The formation energy and mean nearest-neighbour distance in this table were calculated for 10 crystals of space group Amm2 with PET-OMat-S. The calculations were run in UPET.

```
crystal      formation energy (eV/atom)  mean nearest-neighbour distance (Å)
Ga3InSb4                          -0.12                               2.7153
Mg14VGa                            0.05                               3.0646
La2PdSi6                          -0.47                               2.5387
Ga4As2PN                          -0.21                               2.2231
La2NiSi6                          -0.47                               2.5127
InAg2                             -0.03                               2.9447
Hf3Ti2NbN6                        -1.61                               2.1973
AlGa2InP4                         -0.40                               2.4031
Al3NiPtMo                         -0.57                               2.6119
In2NiCu2Ag3                        0.04                               2.7357
```

Among these crystals, Mg14VGa has the highest formation energy, at 0.05 eV/atom, and Hf3Ti2NbN6 the lowest, at -1.61 eV/atom. In general, the formation energy tends to be higher where the mean nearest-neighbour distance is larger, though not in every case. Not every pair follows the pattern. For Al3NiPtMo and Ga4As2PN, the mean nearest-neighbour distances are 2.6119 Å and 2.2231 Å, so Al3NiPtMo has the larger mean nearest-neighbour distance, yet the formation energies are -0.57 eV/atom and -0.21 eV/atom, and the formation energy of Al3NiPtMo is the lower one. Averaged over the 4 crystals that contain indium, the formation energy is -0.13 eV/atom, compared with -0.55 eV/atom for the rest.